For 7 crystals that contain palladium, mean nearest-neighbour distance and density of states near the Fermi level were calculated with MS-B86bl in VASP and are tabulated below. The mean atomic mass is not a calculated result but follows from the formula.

| crystal | structure | mean nearest-neighbour distance (Å) | DOS within 0.2 eV of the Fermi level (states/eV per atom) | mean atomic mass (u) |
|---|---|---|---|---|
| Nb2Pd | P4/nmm | 2.742 | 0.81 | 97.41 |
| CuPd | CsCl type | 2.575 | 1.02 | 84.98 |
| TiPd7 | Fm-3m | 2.753 | 1.10 | 99.10 |
| Ti2PdSi2 | P4/mbm | 2.457 | 0.50 | 51.66 |
| CoNi2PdSi4 | Pm | 2.290 | 0.25 | 49.38 |
| Ti2Pd | P4/nmm | 2.684 | 1.29 | 67.38 |
| Al2Pd | P-62m | 2.611 | 0.33 | 53.46 |

Where the density of states near the Fermi level is higher, the mean atomic mass is usually higher too. Compared with Nb2Pd, Ti2Pd has a higher density of states near the Fermi level (1.29 states/eV per atom, 0.81 states/eV per atom) and still a lower mean atomic mass (67.38 u, 97.41 u). Ti2Pd shows the highest density of states near the Fermi level here (1.29 states/eV per atom), while CoNi2PdSi4 shows the lowest (0.25 states/eV per atom).